Table of band gap, ionisation energy and electron affinity for single layers

For 12 single layers, the band gap, ionisation energy and electron affinity were calculated with r2SCAN+D4 using VASP 6.6.1, and the results are collected in the following table. All structures had first been relaxed using PBE+D3(BJ), and these calculations start from the relaxed geometries.

| crystal | band gap (eV) | ionisation energy (eV) | electron affinity (eV) |
|---|---|---|---|
| LiIO4 | 3.10 | 8.93 | 5.8 |
| Bi2S3 | 1.46 | 6.65 | 5.2 |
| BiSb3Te3Se3 | 0.53 | 5.18 | 4.7 |
| Bi2TeSe2 | 1.53 | 6.16 | 4.6 |
| BiSbTeSe2 | 1.19 | 5.76 | 4.6 |
| InS | 2.34 | 6.69 | 4.4 |
| Bi2Sb4Te6Se3 | 0.97 | 5.20 | 4.2 |
| BiSbTe3 | 1.09 | 5.26 | 4.2 |
| Sb2Te3 | 0.96 | 4.95 | 4.0 |
| CdBr2 | 3.93 | 7.60 | 3.7 |
| Ga5InTe6 | 1.65 | 5.18 | 3.5 |
| MgCl2 | 7.02 | 8.63 | 1.6 |

As a rule, though not without exceptions, the crystals whose ionisation energy is higher are also those whose band gap is larger. A case that does not fit is that of BiSbTeSe2 and Ga5InTe6. The ionisation energy is 5.76 eV for BiSbTeSe2 and 5.18 eV for Ga5InTe6, and the band gap is 1.19 eV and 1.65 eV, so the crystal with the higher ionisation energy here has the smaller band gap.